### Elastic constant C33, Debye temperature and mean nearest-neighbour distance across a set of crystals of space group P3m1

The table gives calculated values of the elastic constant C33, Debye temperature and mean nearest-neighbour distance for 9 crystals of space group P3m1. The calculations were done in MACE with MACE-MPA-0. The mean atomic mass in the table is not a result of the calculations. It follows directly from the formula of each crystal.

| crystal | mean atomic mass (u) | C33 (GPa) | elastic Debye temperature (K) | mean nearest-neighbour distance (Å) |
|---|---|---|---|---|
| Mg2Cd4Se3S3 | 69 | 76.36 | 211 | 2.586 |
| FeMoBiP | 98 | 168.77 | 277 | 2.464 |
| HfHgCO | 102 | 174.20 | 226 | 2.062 |
| TiAlAg | 61 | 176.93 | 273 | 2.834 |
| CoNiPtSi6 | 53 | 236.77 | 345 | 2.333 |
| NbCo2Cu | 69 | 248.12 | 314 | 2.538 |
| Al2PN | 25 | 255.89 | 602 | 2.028 |
| TiTa2Co8Mo | 81 | 306.83 | 374 | 2.479 |
| AlRhRu | 77 | 446.21 | 462 | 2.579 |

Looking at the elastic constant C33, the two ends of the range are AlRhRu with 446.21 GPa and Mg2Cd4Se3S3 with 76.36 GPa. There is a general tendency for the Debye temperature and the elastic constant C33 to rise together, so a higher Debye temperature usually comes with a higher elastic constant C33. FeMoBiP departs from this tendency: its Debye temperature is higher than that of HfHgCO (277 K against 226 K), yet its elastic constant C33 is lower (168.77 GPa against 174.20 GPa). For the crystals that contain aluminium, 3 in total, the mean elastic constant C33 is 293.01 GPa. For the rest it is 201.84 GPa.